Here are the calculated formation energy, volume per atom and elastic constant C44 of 14 crystals of space group R32. Method: SevenNet-0, run in SevenNet.

| crystal | formation energy (eV/atom) | volume per atom (Å³) | C44 (GPa) |
|---|---|---|---|
| ZnSiO3 | -2.0468 | 9.2 | 67.7 |
| MgGeO3 | -2.1022 | 10.0 | 84.3 |
| Al2GaInO6 | -2.3018 | 10.2 | 65.8 |
| ScAlO3 | -3.2530 | 10.3 | 94.9 |
| MgTiO3 | -2.9551 | 10.5 | 69.1 |
| ScGaO3 | -2.6779 | 11.0 | 70.8 |
| ZnSnO3 | -1.5442 | 11.9 | 38.9 |
| ScInO3 | -2.5614 | 12.7 | 61.3 |
| YInO3 | -2.5586 | 14.2 | 56.1 |
| LuYO3 | -3.6162 | 14.3 | 68.7 |
| YTlO3 | -2.1114 | 15.0 | 35.6 |
| SrY2B2O7 | -2.9789 | 18.7 | 7.1 |
| Sr3YSi8 | -0.3863 | 22.6 | 2.5 |
| Sr3EuSi8 | -0.3945 | 23.1 | 4.9 |

In most cases, the crystal with the larger volume per atom has the lower elastic constant C44. The trend fails for ScAlO3 and ZnSiO3. ScAlO3 has the larger volume per atom of the two, 10.3 Å³ against 9.2 Å³. Still, its elastic constant C44 is higher, at 94.9 GPa against 67.7 GPa. Of all crystals here, ScAlO3 has the highest elastic constant C44 (94.9 GPa) and Sr3YSi8 the lowest elastic constant C44 (2.5 GPa).